## Crystals that contain aluminium: density, maximum zone-centre phonon frequency without LO shift and isotopically pure lattice thermal conductivity at 300 K

7 crystals that contain aluminium, each with its density, maximum zone-centre phonon frequency without LO shift and isotopically pure lattice thermal conductivity at 300 K. The numbers come from my PBEsol calculations in VASP.

| crystal | structure | density (g/cm³) | max. phonon at Γ, no LO shift (cm⁻¹) | lattice thermal conductivity at 300 K, single isotopes (W/(m K)) |
|---|---|---|---|---|
| GaAl3N4 | P-4m2 | 4.01 | 811.14 | 119.6 |
| Al2BP3 | Imm2 | 2.54 | 678.91 | 60.9 |
| AlAsS4 | I-4 | 2.73 | 447.81 | 3.8 |
| Al2GaInP4 | I-42m | 3.50 | 422.48 | 27.4 |
| Al4Sb3As | R3m | 4.11 | 353.01 | 26.5 |
| Al2GaSb2As | Cm | 4.54 | 340.19 | 24.5 |
| Al2In2SbAs3 | Amm2 | 4.85 | 338.50 | 12.9 |

The density is highest for Al2In2SbAs3, with 4.85 g/cm³, and lowest for Al2BP3, with 2.54 g/cm³. A higher density tends to go with a lower maximum zone-centre phonon frequency without LO shift, though not in every case. Compare GaAl3N4 and AlAsS4. The density of GaAl3N4 is higher (4.01 g/cm³ against 2.73 g/cm³), but its maximum zone-centre phonon frequency without LO shift, 811.14 cm⁻¹, is higher than that of AlAsS4, 447.81 cm⁻¹. Mean density: 4.50 g/cm³ for the 3 crystals that contain antimony, 3.19 g/cm³ for the rest.